This entry collects maximum zone-centre phonon frequency without LO shift and Debye temperature of 16 crystals of space group R3m that contain selenium. We calculated everything with Stillinger-Weber, using LAMMPS 22 Jul 2025.

```
crystal      max. phonon at Γ, no LO shift (cm⁻¹)  elastic Debye temperature (K)
Hg5Te4Se                                    201.5                          142.7
Hg5Te2Se3                                   209.2                          151.4
CdHg6Te4Se3                                 206.9                          154.8
Hg7Se3S4                                    342.6                          185.2
Hg5Se2S3                                    343.0                          186.4
Hg5SeS4                                     345.9                          194.2
Zn4CdTe4Se                                  299.5                          215.1
ZnCd4Te3Se2                                 288.8                          217.8
Zn5Te4Se                                    305.4                          231.2
Cd5Se4S                                     357.9                          267.7
Cd4HgSe2S3                                  370.4                          269.3
Cd5TeSeS3                                   367.1                          272.1
Zn2TeSe                                     314.2                          276.7
Zn5TeSe4                                    329.2                          280.7
Cd7Se3S4                                    369.9                          294.2
Zn4CdSe3S2                                  434.2                          306.6
```

Of all crystals in the table, Zn4CdSe3S2 has the highest maximum zone-centre phonon frequency without LO shift (434.2 cm⁻¹) and Hg5Te4Se the lowest maximum zone-centre phonon frequency without LO shift (201.5 cm⁻¹). On the whole, crystals with a higher Debye temperature also have a higher maximum zone-centre phonon frequency without LO shift, though not every pair follows this. Not every pair follows it. For ZnCd4Te3Se2 the Debye temperature is 217.8 K and for Hg7Se3S4 it is 185.2 K, but the maximum zone-centre phonon frequency without LO shift of ZnCd4Te3Se2 (288.8 cm⁻¹) is lower than that of Hg7Se3S4 (342.6 cm⁻¹). If we group the 8 crystals that contain sulfur on their own, their maximum zone-centre phonon frequency without LO shift averages 366.4 cm⁻¹. The others average 269.3 cm⁻¹.